### Computed values: work function and density of states near the Fermi level of films with (11-20) faces that contain carbon

Below are the work function and density of states near the Fermi level of 9 films with (11-20) faces that contain carbon. We calculated them with r2SCAN, using GPAW. The geometries come from an earlier relaxation with PBEsol.

```
crystal,crystal structure,film,work function (eV),DOS within 0.2 eV of the Fermi level (states/eV per atom)
ZrVWC2(11-20),R3m,6.2 Å,3.520,0.698
Si2GeC(11-20),P3m1,5.1 Å,5.089,0.358
NbVC2(11-20),P-6m2,7.6 Å,3.803,0.677
MoC(11-20),WC type,4.3 Å,4.252,0.578
Al2CS(11-20),R3m,8.5 Å,4.028,0.234
V2AlC(11-20),P6_3/mmc,7.2 Å,3.805,0.624
Si3C(11-20),P3m1,11.8 Å,4.668,0.145
Y2C(11-20),–,"7 Å, Y at the surface",2.789,0.752
Ga13C2(11-20),R-3m,7.6 Å,4.221,0.236
```

Compare the density of states near the Fermi level with the work function. In most cases the crystal whose density of states near the Fermi level is higher has the smaller work function. Compare Si2GeC(11-20) and Al2CS(11-20). Si2GeC(11-20) has the higher density of states near the Fermi level, 0.358 states/eV per atom against 0.234 states/eV per atom. But its work function, 5.089 eV, is larger than the 4.028 eV of Al2CS(11-20).